Crystals of space group R-3c that contain bromine compared by band gaps

The table lists the band gaps of 6 crystals of space group R-3c that contain bromine, calculated with PBEsol in GPAW. The mean atomic mass does not come from the calculations. It follows from the formula.

```
crystal  mean atomic mass (u)  band gap (eV)
Li2Br3                     51            0.0
NiBr3                      75            0.0
GaBr3                      77            0.7
Rb6Br4O                    77            1.7
Cs6Br4O                   103            2.0
TlPbBr3                   130            2.2
```

The table shows a tendency for the band gap to increase with the mean atomic mass.